The table lists maximum shift of a host atom and outward shift of the neighbours for 13 point defects in crystals that contain arsenic. I calculated all values with PBEsol in GPAW.

| crystal | crystal structure | defect | max. shift of a host atom (Å) | mean outward shift of neighbours (Å) |
|---|---|---|---|---|
| AlGa3Sb3As | R3m | As vacancy, cell of 31 atoms | 2.11 | -0.55 |
| GaInAs2 | R3m | As vacancy (next to 3 Ga and 1 In), cell of 27 atoms | 1.04 | -0.18 |
| AlIn4As4P | Cm | As vacancy (site 4 of 4), cell of 29 atoms | 0.72 | -0.23 |
| Al2In2As3P | R3m | As vacancy (next to 4 In), cell of 31 atoms | 0.58 | -0.27 |
| Al2AsP | P3m1 | Al vacancy (next to 1 As and 3 P), cell of 35 atoms | 0.36 | -0.12 |
| Al5As4P | R3m | As-on-Al antisite (site 1 of 5), cell of 40 atoms | 0.14 | 0.12 |
| Ga3Sb2As | I-4m2 | As-on-Sb antisite, cell of 30 atoms | 0.14 | -0.13 |
| AlGa5As6 | P3m1 | Al-on-As antisite (site 5 of 6), cell of 36 atoms | 0.13 | 0.04 |
| Al8BiAs7 | Pmm2 | Al-on-As antisite (site 3 of 5), cell of 32 atoms | 0.10 | 0.09 |
| Ga2SbAs | P3m1 | Ga-on-As antisite, cell of 36 atoms | 0.09 | -0.06 |
| Cs2SiAsP | Ima2 | P-on-As antisite, cell of 30 atoms | 0.07 | -0.02 |
| Al4AsP3 | P-43m | As-on-P antisite, cell of 32 atoms | 0.06 | 0.06 |
| Ba2AuPtAs2 | P-6m2 | Au vacancy, cell of 23 atoms | 0.05 | -0.03 |

The maximum shift of a host atom is largest for the As vacancy in AlGa3Sb3As, with 2.11 Å, and smallest for the Au vacancy in Ba2AuPtAs2, with 0.05 Å. Where the outward shift of the neighbours is larger, the maximum shift of a host atom is mostly smaller. One exception: the As-on-Al antisite in Al5As4P has a larger outward shift of the neighbours than the Au vacancy in Ba2AuPtAs2, 0.12 Å against -0.03 Å, but its maximum shift of a host atom is larger, 0.14 Å against 0.05 Å.